## Calculated mean nearest-neighbour distance and band gap for films that contain arsenic

For 11 films that contain arsenic, the mean nearest-neighbour distance and band gap were computed at the PBE level with SIESTA. The table gives the results.

```
crystal	crystal structure	film	mean nearest-neighbour distance (Å)	band gap (eV)
Sb3As(0001)	–	15 Å, As at the surface	2.889	0.000
BaCd2As2(10-11)	P-3m1	10.6 Å	2.841	0.690
In2SbAs(11-20)	R-3m	8.3 Å	2.835	0.000
BaZn2As2(101)	I4/mmm	7.8 Å	2.687	0.825
SrPd2As2(100)	I4/mmm	6.7 Å	2.659	0.000
InAs(110)	–	11 Å, As at the surface	2.655	0.605
BaNiCuAs2(100)	I-4m2	8.4 Å	2.555	0.000
AlGaSbAs(11-20)	P3m1	8.5 Å	2.536	1.178
In5As3N2(110)	–	11 Å, N at the surface	2.403	0.000
NaBeAs(11-20)	P6_3/mmc	5.7 Å	2.371	1.212
AlNi2As(100)	Pmn2_1	3.5 Å	2.306	0.000
```

The mean nearest-neighbour distance spans from 2.306 Å for AlNi2As(100) to 2.889 Å for Sb3As(0001). Knowing the mean nearest-neighbour distance of a crystal here says little about its band gap. With mean nearest-neighbour distances of 2.841 Å and 2.835 Å, BaCd2As2(10-11) and In2SbAs(11-20) are close in mean nearest-neighbour distance. Their band gaps differ clearly, at 0.690 eV and 0.000 eV.